## Overview of volume per atom, density, Poisson's ratio and bulk modulus for crystals that contain iodine

Below are 6 crystals that contain iodine with their volume per atom, density, Poisson's ratio and bulk modulus. All values were calculated with PBE+D3 in SIESTA 5.4.2.

| crystal | structure | volume per atom (Å³) | density (g/cm³) | Poisson's ratio | bulk modulus (GPa) |
|---|---|---|---|---|---|
| MgHgI4 | P-4m2 | 41.468 | 4.9 | 0.3401 | 13.80 |
| InAgI4 | P2/m | 36.191 | 5.6 | 0.2847 | 19.04 |
| Na6CdI8 | Fm-3m | 34.230 | 4.1 | 0.2547 | 15.54 |
| NaLi3I4 | Pm-3m | 28.248 | 4.1 | 0.2309 | 23.04 |
| Bi2IBrO2 | P4mm | 23.342 | 7.8 | 0.2559 | 39.42 |
| Sb2IBrO2 | P4mm | 22.119 | 6.0 | 0.3399 | 40.30 |

Of all the crystals here, Sb2IBrO2 has the highest bulk modulus (40.30 GPa) and MgHgI4 the lowest (13.80 GPa). Broadly, the larger the volume per atom, the lower the bulk modulus, though the rule is not strict. InAgI4 goes against this: its volume per atom is larger than that of Na6CdI8 (36.191 Å³ against 34.230 Å³), yet its bulk modulus is higher (19.04 GPa against 15.54 GPa).